# Computed volume per atom and density across crystals that contain tungsten

Using UPET 0.3.1 and PET-MAD-S 1.6+D3(BJ), we calculated the volume per atom and density of 7 crystals that contain tungsten, and the table that follows lists them for each crystal.

```
crystal          volume per atom (Å³)  density (g/cm³)
AlAgW2O8 (P2/c)                  11.4              7.7
WSi2 (P6_222)                    13.1             10.2
CsWSbO6 (Imma)                   15.1              6.5
CsNbWO6 (Imma)                   15.5              6.0
W3MoS8 (Cm)                      17.8              7.0
WMoSe2S2 (Cm)                    19.3              7.2
W4Se7S (Cm)                      20.5              8.9
```

The density and the volume per atom do not appear to be related in any clear way for these crystals. Dividing the mean atomic mass by the volume per atom gives the density. For masses in u and volumes in Å³, the conversion factor to g/cm³ is 1.6605. Grouping the crystals gives the following means for the density: 6.7 g/cm³ for the 3 that contain oxygen, and 8.3 g/cm³ for the remainder. The density is highest for WSi2, at 10.2 g/cm³, and lowest for CsNbWO6, at 6.0 g/cm³. Keep in mind that these calculations say nothing about whether every crystal here can be made, and some are known only on paper.